The table below lists electron mean free path at 300 K and density of states near the Fermi level for 14 crystals of two elements. All values were calculated with PBEsol in the unnamed plane-wave code.

```
crystal	electron mean free path at 300 K (nm)	DOS within 0.2 eV of the Fermi level (states/eV per atom)
Ag3Pd (I4/mmm)	58	0.29
YAu2 (I4/mmm)	16	0.36
PtSn2 (fluorite)	14	0.35
WMo (P4/nmm)	14	0.51
Al3Pd5 (Cmmm)	11	0.38
W5Mo3 (R32)	9	0.47
TiIr3 (Cu3Au type)	8	0.67
SrGa2 (P6/mmm)	7	0.45
Ta3Sb (Pm-3n)	6	0.35
TiAl (P4/mmm)	5	0.91
TaBe2 (cubic Laves)	5	0.65
TaSb2 (I4/mcm)	4	0.61
Pt3Ir (P-6m2)	3	1.75
TiAg (P-3m1)	2	0.86
```

The density of states near the Fermi level ranges from 0.29 states/eV per atom for Ag3Pd to 1.75 states/eV per atom for Pt3Ir. The trend is negative. Crystals whose density of states near the Fermi level is higher usually show a shorter electron mean free path at 300 K. WMo and Ta3Sb go against this. WMo has the higher density of states near the Fermi level (0.51 states/eV per atom against 0.35 states/eV per atom), yet its electron mean free path at 300 K is longer: 14 nm against 6 nm.